## Crystals that contain indium: density, volume per atom and elastic constant C13

Below are 13 crystals that contain indium. Their density, volume per atom and elastic constant C13 were calculated using LDA as implemented in the unnamed plane-wave code.

| crystal | density (g/cm³) | volume per atom (Å³) | C13 (GPa) |
|---|---|---|---|
| AlGaIn2O6 (P-6m2) | 6.43 | 10.9 | 147 |
| ScGaIn2O6 (R3) | 6.47 | 11.3 | 131 |
| AlGa2InO6 (R3) | 6.42 | 9.8 | 127 |
| InAlN2 (P3m1) | 5.60 | 12.6 | 109 |
| ScInCdO4 (R3m) | 6.04 | 13.2 | 107 |
| Ga2InN3 (P3m1) | 6.64 | 12.3 | 102 |
| AlInO3 (R3c) | 6.36 | 9.9 | 101 |
| AlGa4In3P8 (R3m) | 4.33 | 21.5 | 44 |
| InP (wurtzite) | 4.90 | 24.7 | 39 |
| InMo3S3 (P6_3/m) | 6.41 | 18.5 | 34 |
| InAs (wurtzite) | 5.76 | 27.3 | 33 |
| InPS4 (I-4) | 3.36 | 22.6 | 26 |
| GaInSeS (R3m) | 5.10 | 24.0 | 14 |

Of these crystals, AlGaIn2O6 has the highest elastic constant C13, at 147 GPa, whilst GaInSeS has the lowest elastic constant C13, at 14 GPa. Crystals with a larger volume per atom tend to have a lower elastic constant C13. The tendency does not hold for InAlN2 against AlInO3: the volume per atom is larger for InAlN2 (12.6 Å³ against 9.9 Å³), whereas its elastic constant C13 is higher (109 GPa against 101 GPa). The 5 crystals that contain oxygen have a mean elastic constant C13 of 123 GPa, against 50 GPa for the rest.